Computed work function, density of states near the Fermi level and mean nearest-neighbour distance, films that contain boron

Here we list 8 films that contain boron together with their work function, density of states near the Fermi level and mean nearest-neighbour distance. The values are results of PBEsol calculations that we run in VASP.

| crystal | crystal structure | film | work function (eV) | DOS within 0.2 eV of the Fermi level (states/eV per atom) | mean nearest-neighbour distance (Å) |
|---|---|---|---|---|---|
| Co3B2P(010) | – | 11 Å, P at the surface | 5.08 | 0.752 | 2.052 |
| WMoB2(100) | I-4m2 | 7.8 Å | 4.64 | 0.648 | 2.049 |
| CoNiB(110) | Fmmm | 5.3 Å | 4.86 | 1.045 | 2.017 |
| Ta2FeNiB4(001) | – | 8 Å, Fe at the surface | 4.81 | 0.481 | 1.987 |
| Fe3NiB2(110) | Fmm2 | 3.6 Å | 4.52 | 0.735 | 1.970 |
| Cr2WB3(001) | – | 9 Å, W at the surface | 4.47 | 0.753 | 1.959 |
| CrB(001) | – | 9 Å, Cr at the surface | 4.82 | 0.755 | 1.934 |
| AlBPN(010) | Cm | 4.6 Å | 4.38 | 0.298 | 1.694 |

In most cases, a larger mean nearest-neighbour distance goes together with a larger work function. The tendency does not hold for WMoB2(100) and CrB(001). With 2.049 Å against 1.934 Å, WMoB2(100) has the larger mean nearest-neighbour distance, yet its work function (4.64 eV) is smaller than that of CrB(001) (4.82 eV). The table places Co3B2P(010) at one end of the work function range, with 5.08 eV, and AlBPN(010) at the other, with 4.38 eV.